Listed in the table are the effective hole mass and band gap of 12 crystals that contain sulfur, computed with BEEF-vdW using the VASP 6.6.1 code. Do not mistake the mean atomic mass for a computed property, because it comes straight from the formula of each crystal.

| crystal | structure | mean atomic mass (u) | hole mass (mₑ) | band gap (eV) |
|---|---|---|---|---|
| CS2 | Pbcn | 25 | 1.79 | 3.2 |
| LiGaS2 | I-42d | 35 | 0.66 | 3.0 |
| Y2Si2S7 | C2/m | 42 | 1.03 | 1.5 |
| Mg2Al2Te2S3 | P-3m1 | 50 | 0.44 | 2.4 |
| Mg2Sc2Te2S3 | P-3m1 | 54 | 4.03 | 1.8 |
| HfSiS4 | I4_1/amd | 56 | 1.05 | 1.7 |
| BaSrCu2S2F2 | P4mm | 57 | 1.13 | 1.7 |
| AlGaIn2S4 | I-42m | 57 | 0.55 | 0.3 |
| TiZnCu2Se2S2 | Fmm2 | 58 | 0.98 | 0.4 |
| Sr2Sb2S3O2 | C2/m | 61 | 0.58 | 1.2 |
| MgSnPbS3 | P3m1 | 74 | 0.25 | 0.4 |
| AgHgSCl | Pmma | 94 | 2.00 | 1.4 |

Crystals with a higher mean atomic mass tend to have a smaller band gap, although the trend is not strict. One exception is worth pointing out: AgHgSCl has a higher mean atomic mass than AlGaIn2S4 (94 u against 57 u), but its band gap is larger, 1.4 eV compared with 0.3 eV. We see a further exception when Mg2Sc2Te2S3 is compared with Y2Si2S7. Here Mg2Sc2Te2S3 has the higher mean atomic mass, 54 u against 42 u for Y2Si2S7. Its band gap, however, is larger: 1.8 eV for Mg2Sc2Te2S3 and 1.5 eV for Y2Si2S7. BaSrCu2S2F2 and TiZnCu2Se2S2 have nearly the same mean atomic mass, 57 u and 58 u, but clearly different values of band gap: 1.7 eV and 0.4 eV. Of all the crystals in the table, CS2 has the largest band gap, at 3.2 eV, and AlGaIn2S4 the smallest band gap, at 0.3 eV.